How crystals that contain chlorine differ in effective hole mass, band gap and effective electron mass

None of the values below were measured. The effective hole mass, band gap and effective electron mass of these 7 crystals that contain chlorine were calculated with PBE+D3 in VASP 6.6.1.

| crystal | structure | hole mass (mₑ) | band gap (eV) | electron mass (mₑ) |
|---|---|---|---|---|
| K2BrCl | P4/mmm | 1.5 | 4.620 | 0.4 |
| Cs2Sn2Br3Cl3 | Pmmm | 0.1 | 0.507 | 0.1 |
| Na3ClO | Pm-3m | 1.7 | 2.118 | 0.4 |
| Cs2Sn2Br3Cl3 | P4mm | 0.1 | 0.536 | 0.1 |
| AgCl | rock salt | 0.7 | 0.905 | 0.3 |
| Cd3Cl4F2 | I4/mmm | 0.9 | 2.479 | 0.3 |
| Cs2BaPbCl6 | P4/mmm | 0.4 | 2.787 | 0.4 |

Looking at band gap alone, K2BrCl leads with 4.620 eV, and Cs2Sn2Br3Cl3 (Pmmm) trails with 0.507 eV. By and large, the larger the band gap, the larger the effective electron mass. Cd3Cl4F2 and Na3ClO go against this tendency. Cd3Cl4F2 has the larger band gap (2.479 eV against 2.118 eV), yet its effective electron mass is smaller than that of Na3ClO: 0.3 mₑ compared with 0.4 mₑ.